Calculated mean nearest-neighbour distance, interlayer binding energy and layer spacing for sheets that contain antimony

The following 9 sheets that contain antimony were calculated with rev-vdW-DF2 in VASP, and the table reports their mean nearest-neighbour distance, interlayer binding energy and layer spacing.

| crystal | form | mean nearest-neighbour distance (Å) | binding energy of the two layers (J/m²) | layer spacing (Å) |
|---|---|---|---|---|
| PbSb2Te4 | turned 180°, Te over Sb | 3.0998 | 0.335 | 14.1781 |
| SnSb2Te4 | turned 180°, Te over Te | 3.0735 | 0.185 | 15.0629 |
| GeBiSbTe4 | turned 180°, Te over Te | 3.0026 | 0.186 | 15.1987 |
| GeSb2Te4 | parallel, Te over a deeper Te | 2.9861 | 0.353 | 13.8980 |
| GeSb2Te3S | turned 180°, Te over Te | 2.9088 | 0.198 | 14.5273 |
| BiSbSe3 | parallel, Se over Sb | 2.8768 | 0.287 | 9.8889 |
| Ge2BiSbSe5 | parallel, Se over Se | 2.8228 | 0.191 | 17.1159 |
| GaSb | parallel, Sb over Sb | 2.7959 | 0.394 | 9.5748 |
| GeSb2Se4 | parallel, Se over Sb | 2.7861 | 0.303 | 13.4461 |

The layer spacings range from 9.5748 Å for GaSb to 17.1159 Å for Ge2BiSbSe5. In general, the interlayer binding energy falls as the layer spacing rises, though not in every case. A case that does not fit is the comparison of PbSb2Te4 (layer spacing 14.1781 Å, interlayer binding energy 0.335 J/m²) with BiSbSe3 (layer spacing 9.8889 Å, interlayer binding energy 0.287 J/m²), where the larger layer spacing is accompanied by a higher interlayer binding energy. Of the crystals in the table, 5 contain germanium. Their mean layer spacing is 14.8372 Å, while that of the rest is 12.1762 Å.